### Table of Fermi velocity, longitudinal speed of sound, elastic constant C44 and elastic constant C11 for crystals of space group F-43m

Below are the Fermi velocity, longitudinal speed of sound, elastic constant C44 and elastic constant C11 of 12 crystals of space group F-43m, all computed with PBEsol using VASP.

| crystal | mean Fermi velocity (×10⁵ m/s) | longitudinal speed of sound (km/s) | C44 (GPa) | C11 (GPa) |
|---|---|---|---|---|
| Li2CuPb | 10.121 | 3.47 | 48.10 | 67.7 |
| Li2CuSn | 10.054 | 4.46 | 59.13 | 82.7 |
| Li2CuGe | 9.442 | 5.17 | 74.18 | 99.5 |
| Li2GaRh | 7.843 | 4.90 | 64.96 | 115.7 |
| LiMgRhSn | 7.781 | 4.96 | 75.44 | 129.8 |
| Li2InRh | 7.599 | 4.27 | 50.14 | 94.7 |
| MnFePdSi | 4.247 | 6.09 | 99.96 | 270.9 |
| LuAlNiRe | 3.982 | 4.23 | 57.25 | 199.9 |
| TaIrWMo | 3.645 | 4.90 | 129.74 | 366.4 |
| BeFeNiSi | 2.970 | 7.70 | 161.23 | 331.4 |
| TaCoW2 | 2.822 | 4.81 | 115.02 | 360.8 |
| LiTiFePt | 2.515 | 4.58 | 63.32 | 190.3 |

A higher elastic constant C11 tends to go with a lower Fermi velocity. Compare TaIrWMo and LiTiFePt: the elastic constant C11 of TaIrWMo is higher (366.4 GPa against 190.3 GPa), but its Fermi velocity is higher (3.645 ×10⁵ m/s against 2.515 ×10⁵ m/s). TaIrWMo has the highest elastic constant C11 in the table, 366.4 GPa, and Li2CuPb the lowest elastic constant C11, 67.7 GPa.